This table contains calculated net spin moments per atom for 11 crystals of space group P-6m2. Method: LDA. Program: GPAW 26.7.0 with local orbitals. Lattice parameters and atomic positions come from an earlier relaxation with rev-vdW-DF2. Mean atomic masses are taken from the formulas, not from the calculations.

| crystal | net moment per atom (μB) | mean atomic mass (u) |
|---|---|---|
| TaFeTe4 | 0.26 | 125 |
| NbFeSe4 | 0.24 | 77 |
| TaFeSe4 | 0.24 | 92 |
| TaFeS4 | 0.22 | 61 |
| VMoTe4 | 0.14 | 110 |
| VMoSe4 | 0.09 | 77 |
| TaReSe2S2 | 0.04 | 98 |
| ReMoTe4 | 0.02 | 132 |
| VWMo2S8 | 0.00 | 57 |
| VMo3S8 | 0.00 | 50 |
| ReWSe4 | 0.00 | 114 |

The data give no consistent trend of mean atomic mass with net spin moment per atom. For the 4 entries that contain iron, the mean net spin moment per atom is 0.24 μB, compared with 0.04 μB for all other entries. In TaFeS4 0.22 μB, TaFeSe4 0.24 μB, TaFeTe4 0.26 μB, only one element changes, and the net spin moment per atom increases with each step down its group.